**Results for crystals of space group Amm2: bulk modulus and Debye temperature**

I have now computed bulk modulus and Debye temperature for 10 crystals of space group Amm2 with PET-OMat-S, running UPET, and the results are collected in the following table. I should add that these calculations say nothing about whether every one of these crystals can be made. Some exist only on paper.

\begin{tabular}{lrr}
\hline
crystal & bulk modulus (GPa) & elastic Debye temperature (K) \\
\hline
TaNb2WMo & 210.58 & 278 \\
ZrTa5NiGe2 & 180.60 & 319 \\
Hf2Co4Si3Ge & 179.57 & 438 \\
Al5CoNiPt2Ru & 177.17 & 374 \\
Sc2ZrHf5N2 & 109.54 & 317 \\
TaVFe2O8 & 80.03 & 418 \\
Cd3NiS4 & 53.57 & 220 \\
Cd3CoSe2S2 & 51.00 & 213 \\
Cd3CoSe3S & 47.80 & 205 \\
MgZnCd2Se4 & 46.46 & 217 \\
\hline
\end{tabular}

- Among these results, MgZnCd2Se4 has the lowest bulk modulus (46.46 GPa) and TaNb2WMo the highest bulk modulus (210.58 GPa).
- As far as I can see, the Debye temperature tends to follow the bulk modulus: where the bulk modulus is higher, the Debye temperature is usually higher too.
- I note an exception in TaNb2WMo compared with TaVFe2O8: its bulk modulus is higher (210.58 GPa versus 80.03 GPa), while its Debye temperature is lower (278 K versus 418 K).
- The mean bulk modulus differs between the two groups, at 49.71 GPa for the 4 crystals that contain cadmium and 156.25 GPa for all others.
- The bulk modulus of ZrTa5NiGe2, 180.60 GPa, is close to that of Hf2Co4Si3Ge, 179.57 GPa. The Debye temperature is not, since I get 319 K and 438 K.